## Maximum gap near the Fermi level and distance to the site's neighbours across indium-doped crystals

Table of maximum gap near the Fermi level and distance to the site's neighbours for 14 indium-doped crystals. The calculations were done in the unnamed plane-wave code with r2SCAN+rVV10.

| crystal | crystal structure | defect | max. gap near the Fermi level (eV) | mean distance to neighbours (Å) |
|---|---|---|---|---|
| PtN2 | Pa-3 | In-doped, cell of 48 atoms | 1.33 | 2.1782 |
| Mg2SiO4 | P-3m1 | In-doped, cell of 42 atoms | 4.83 | 2.0330 |
| Sn3F8 | P2_1/c | In-doped, cell of 44 atoms | 3.65 | 2.0863 |
| Zn2AlCuTe4 | I-42m | In-doped, cell of 40 atoms | 1.54 | 2.7855 |
| Bi2SeO2 | I4/mmm | In-doped, cell of 25 atoms | 1.12 | 2.2562 |
| AgGaS2 | I-42d | In-doped, cell of 32 atoms | 1.45 | 2.4575 |
| Ti3PbO7 | P2_1/m | In-doped, cell of 44 atoms | 2.30 | 2.1564 |
| CdSn5S6 | Pm | In-doped, cell of 24 atoms | 0.24 | 2.6759 |
| Cu2ZnSnS4 | Pmn2_1 | In-doped, cell of 32 atoms | 0.70 | 2.4634 |
| Pb3TeSeS | P3m1 | In-doped, cell of 24 atoms | 0.21 | 2.9684 |
| Al3Ga4As5P2 | R3m | In-doped, cell of 42 atoms | 1.23 | 2.5797 |
| Sc4C3 | I-43d | In-doped, cell of 28 atoms | 0.59 | 2.2803 |
| BiFeO3 | R3c | In-doped, cell of 40 atoms | 1.82 | 2.1421 |
| Mg3Zn2O5 | I4/mmm | In-doped, cell of 50 atoms | 2.42 | 2.1747 |

Of all crystals in the table, In-doped Mg2SiO4 has the largest maximum gap near the Fermi level (4.83 eV) and In-doped Pb3TeSeS the smallest maximum gap near the Fermi level (0.21 eV). Distance to the site's neighbours and maximum gap near the Fermi level tend to move in opposite directions here: where the distance to the site's neighbours is larger, the maximum gap near the Fermi level is mostly smaller. Compare In-doped Zn2AlCuTe4 with In-doped Sc4C3: distance to the site's neighbours is 2.7855 Å and 2.2803 Å, maximum gap near the Fermi level is 1.54 eV and 0.59 eV. So In-doped Zn2AlCuTe4 has the larger distance to the site's neighbours but the larger maximum gap near the Fermi level. Mean maximum gap near the Fermi level: 0.65 eV for the 4 crystals that contain sulfur, 2.08 eV for all others.